For 9 crystals that contain platinum, the density and net spin moment per atom were calculated at the PBEsol level in VASP 6.6.1. The results are tabulated below.

```
crystal        structure  density (g/cm³)  net moment per atom (μB)
Fe2PtOs           P4/mmm             16.1                     0.000
Al8CoNiPt2Ru4     I4/mmm              9.0                     0.033
NiCu2Pt              R3m             12.9                     0.089
VPtSi               Pnma             11.0                     0.293
FeCuPt2F12           P-1              6.0                     0.312
Y2Fe2Ni6CuPt       P-6m2              9.0                     0.586
CoNi12PdPt2         Fmm2             11.5                     0.667
Co6NiPt            P-6m2             11.4                     1.359
Fe5Co2PdPt2       P4/mmm             12.0                     1.819
```

The net spin moment per atom ranged from 0.000 μB for Fe2PtOs to 1.819 μB for Fe5Co2PdPt2. Across these crystals, the net spin moment per atom gave no useful indication of the density. A mean net spin moment per atom of 0.970 μB was found for the 4 crystals that contain cobalt, compared with 0.256 μB for the remainder.